Crystals of space group Pm, calculated minimum direct gap and volume per atom

Listed: 17 crystals of space group Pm, with their minimum direct gap and volume per atom from PBE calculations in VASP.

```
crystal        minimum direct gap (eV)  volume per atom (Å³)
TaSbS5                           0.423                 36.48
Al2GaBN4                         3.551                  9.68
AlGa3In4As2P6                    0.164                 24.31
Y2AlGaIn2N6                      1.369                 12.32
Zn3PbTeSe2S                      1.242                 27.74
ScAlIn2N4                        1.157                 14.24
TaNbAs2O10                       1.561                 13.97
Si5Ge6Sn                         0.317                 23.09
YScInN3                          1.310                 13.15
MgCd3SeS3                        1.246                 26.26
BeCd2HgS4                        1.002                 22.83
ZnCd5Se5S                        0.514                 28.04
Al4Ga3BN8                        3.028                 10.46
Zn2CdSnO4                        1.343                 14.56
TiSiC2                           1.286                 11.83
HfGe2N4                          1.321                 14.06
Al3InN4                          2.001                 11.86
```

TaSbS5 has the largest volume per atom in the table, 36.48 Å³, and Al2GaBN4 the smallest, 9.68 Å³. Crystals with a larger minimum direct gap mostly have a smaller volume per atom.

An exception: the minimum direct gap of TaNbAs2O10 is larger than that of TiSiC2 (1.561 eV against 1.286 eV), but its volume per atom is larger (13.97 Å³ against 11.83 Å³). Likewise, Zn3PbTeSe2S has a larger minimum direct gap than Si5Ge6Sn (1.242 eV compared with 0.317 eV), whereas its volume per atom is larger (27.74 Å³ compared with 23.09 Å³). Mean volume per atom: 28.27 Å³ for the 5 crystals that contain sulfur, 14.46 Å³ for the rest.